The table below lists the density, mean nearest-neighbour distance and formation energy of 11 crystals of space group P1, calculated with MACE-MPA-0 in MACE 0.3.16. The values of the mean atomic mass derive from the formula of each crystal, not from the calculations.

\begin{tabular}{lrrrr}
\hline
crystal & mean atomic mass (u) & density (g/cm³) & mean nearest-neighbour distance (Å) & formation energy (eV/atom) \\
\hline
Zr3HfSe8 & 90 & 6.420 & 2.685 & -1.2032 \\
TaNbO5 & 51 & 5.805 & 1.896 & -2.8857 \\
La3Y3TaNbSe14 & 94 & 5.772 & 2.701 & -1.4734 \\
Y2Sc2InN5 & 45 & 5.725 & 2.298 & -1.3833 \\
In4AsPO10 & 45 & 5.553 & 1.839 & -1.7773 \\
ScAlGa4In2O12 & 39 & 5.393 & 1.933 & -2.1943 \\
Ga6In2SbAsP6 & 64 & 4.525 & 2.427 & -0.3253 \\
Si2GeSnO8 & 31 & 2.936 & 1.700 & -2.3047 \\
MgTiS3 & 34 & 2.773 & 2.381 & -1.2343 \\
SiGeS3O & 35 & 2.635 & 1.928 & -0.8799 \\
SiO2 & 20 & 1.896 & 1.628 & -2.9422 \\
\hline
\end{tabular}

There is a tendency for the mean nearest-neighbour distance to increase along with the formation energy: crystals with a higher formation energy mostly have a larger mean nearest-neighbour distance. One departure from the trend involves SiGeS3O and La3Y3TaNbSe14: SiGeS3O has the higher formation energy of the two (-0.8799 eV/atom versus -1.4734 eV/atom) but the smaller mean nearest-neighbour distance (1.928 Å versus 2.701 Å). The highest formation energy in the table is that of Ga6In2SbAsP6, at -0.3253 eV/atom, whereas SiO2, at -2.9422 eV/atom, has the lowest.